We start from 17 crystals that contain carbon. For each of them the table gives the elastic constant C44, Young's modulus and Poisson's ratio, calculated at the PET-OMat-S level with UPET.

| crystal | structure | C44 (GPa) | Young's modulus (GPa) | Poisson's ratio |
|---|---|---|---|---|
| ScNbC2 | R-3m | 165 | 388.5 | 0.206 |
| ZnSiCS | R3m | 71 | 212.4 | 0.213 |
| HfNbC2 | P4/mmm | 154 | 434.2 | 0.219 |
| Hf2Ti3C2N3 | R3m | 171 | 410.6 | 0.228 |
| TaCr2CN2 | P3m1 | 176 | 504.2 | 0.236 |
| LiAlC2O6 | R-3 | 20 | 119.6 | 0.239 |
| Hf5NbCN5 | P3m1 | 175 | 365.5 | 0.261 |
| HfVWC2 | R3m | 119 | 328.4 | 0.265 |
| ZnNiC2O6 | R-3 | 44 | 155.4 | 0.286 |
| Ta2Nb3WC3N3 | P31m | 140 | 401.2 | 0.287 |
| Ta2WMo3C3N3 | P31m | 162 | 419.2 | 0.288 |
| Nb4Cr2C3 | P-3m1 | 59 | 217.1 | 0.322 |
| MgNi3C | Pm-3m | 47 | 179.5 | 0.331 |
| CaCN2 | R-3m | 11 | 60.9 | 0.348 |
| NbSi2C3 | I-4m2 | 38 | 170.9 | 0.351 |
| MgZn3C4N8 | R-3m | 11 | 82.3 | 0.359 |
| NbC | zinc blende | 62 | 144.3 | 0.376 |

Compare the elastic constant C44 with the Young's modulus: where one is higher, the other is usually higher too. A counterexample is found in Hf5NbCN5 and HfNbC2: 175 GPa against 154 GPa in elastic constant C44, so Hf5NbCN5 has the higher elastic constant C44, but 365.5 GPa against 434.2 GPa in Young's modulus, so its Young's modulus is lower. Another case that goes against the trend involves NbC and MgNi3C. Although the elastic constant C44 of NbC (62 GPa) is higher than that of MgNi3C (47 GPa), the Young's modulus of NbC (144.3 GPa) is lower than that of MgNi3C (179.5 GPa). Split the table into the 3 crystals that contain tantalum and the rest. The mean elastic constant C44 is 159 GPa in the first group and 82 GPa in the second.